## The surface energy, density of states near the Fermi level, work function and net spin moment per atom of films with (10-11) faces

Using VASP 6.6.1 with PBE, the surface energy, density of states near the Fermi level, work function and net spin moment per atom were calculated for 6 films with (10-11) faces, and the results are gathered in the table.

| crystal | crystal structure | film | surface energy (J/m²) | DOS within 0.2 eV of the Fermi level (states/eV per atom) | work function (eV) | net moment per atom (μB) |
|---|---|---|---|---|---|---|
| Al4Co(10-11) | R-3m | 4.9 Å | 1.124 | 0.53 | 4.2 | 0.176 |
| AlCo(10-11) | R-3m | 7.0 Å | 1.255 | 0.71 | 4.4 | 0.607 |
| NiPd(10-11) | R-3m | 4.6 Å | 1.573 | 1.83 | 5.0 | 0.524 |
| FeCu4(10-11) | R-3m | 8.8 Å | 1.639 | 0.54 | 4.4 | 0.531 |
| Ni2Cu3(10-11) | R-3m | 8.7 Å | 1.848 | 0.86 | 4.6 | 0.124 |
| Ni4Pd(10-11) | R-3m | 4.5 Å | 1.930 | 1.89 | 4.9 | 0.661 |

There is a general trend for the work function to be larger where the density of states near the Fermi level is higher. Still, there are departures from the trend, such as Ni4Pd(10-11) and NiPd(10-11). Here Ni4Pd(10-11) has the higher density of states near the Fermi level, at 1.89 states/eV per atom against 1.83 states/eV per atom, while its work function is smaller, at 4.9 eV against 5.0 eV. On average, the density of states near the Fermi level comes to 1.53 states/eV per atom for the 3 crystals that contain nickel and to 0.59 states/eV per atom for the others. Among these crystals, Ni4Pd(10-11) has the highest density of states near the Fermi level at 1.89 states/eV per atom, while Al4Co(10-11) has the lowest at 0.53 states/eV per atom.